Crystals with the cubic perovskite structure: elastic constant C11, Young's modulus and mean nearest-neighbour distance

The table covers 10 crystals with the cubic perovskite structure. Each row gives elastic constant C11, Young's modulus and mean nearest-neighbour distance as calculated with LAK, using VASP 6.6.1.

| crystal | C11 (GPa) | Young's modulus (GPa) | mean nearest-neighbour distance (Å) |
|---|---|---|---|
| LiSrH3 | 112 | 108 | 2.07 |
| TiGeO3 | 322 | 234 | 2.11 |
| MgSnO3 | 321 | 204 | 2.16 |
| SnPbO3 | 292 | 233 | 2.22 |
| SrHfO3 | 361 | 268 | 2.23 |
| BaSnO3 | 280 | 251 | 2.26 |
| SrZrO3 | 330 | 239 | 2.26 |
| ZrSnO3 | 300 | 200 | 2.27 |
| SrPbO3 | 258 | 170 | 2.32 |
| SrHfSe3 | 125 | 82 | 2.83 |

LiSrH3 has the smallest mean nearest-neighbour distance, 2.07 Å, and SrHfSe3 the largest, 2.83 Å. I see no clear relation between the Young's modulus and the mean nearest-neighbour distance in this table.